# Results for crystals of space group P-43m: Young's modulus and formation energy

Calculations with PET-OMat-S in UPET were carried out for 18 crystals of space group P-43m, and the resulting Young's modulus and formation energy are collected below.

| crystal | Young's modulus (GPa) | formation energy (eV/atom) |
|---|---|---|
| NaAg3I4 | 11.8 | −0.613 |
| Y3ZnTlAs4 | 17.0 | −0.765 |
| Mg3Ag2Te4 | 20.8 | −0.593 |
| CdHg3Se4 | 39.2 | −0.298 |
| Hg4TeSe3 | 40.0 | −0.180 |
| Si3Bi4 | 42.2 | 0.341 |
| Si3Sb4 | 60.4 | 0.211 |
| Mn4SnN4 | 62.2 | −0.091 |
| Si3As4 | 96.8 | −0.008 |
| Hf3SnC4 | 108.2 | −0.027 |
| Y3ScPt4Bi4 | 108.7 | −0.981 |
| Si3P4 | 134.5 | −0.118 |
| Zr3HfPt4Ge4 | 149.8 | −1.002 |
| Si7C | 161.5 | 0.161 |
| VCo4Mo3Si4 | 214.3 | −0.303 |
| Ti4Ni3PtSi4 | 221.5 | −0.791 |
| Mn4Al4Co3NiSi4 | 256.4 | −0.448 |
| Si5C3 | 294.3 | 0.137 |

Of the crystals listed, Si3Bi4 has the highest formation energy, at 0.341 eV/atom, and Zr3HfPt4Ge4 the lowest, at −1.002 eV/atom. No clear relation between the formation energy and the Young's modulus is found in this table. For CdHg3Se4 (−0.298 eV/atom) and VCo4Mo3Si4 (−0.303 eV/atom), the formation energy is nearly the same, whereas the Young's modulus is 39.2 GPa for the former and 214.3 GPa for the latter. Some of the crystals considered exist only on paper. Calculations of this kind do not settle whether all of them can be made.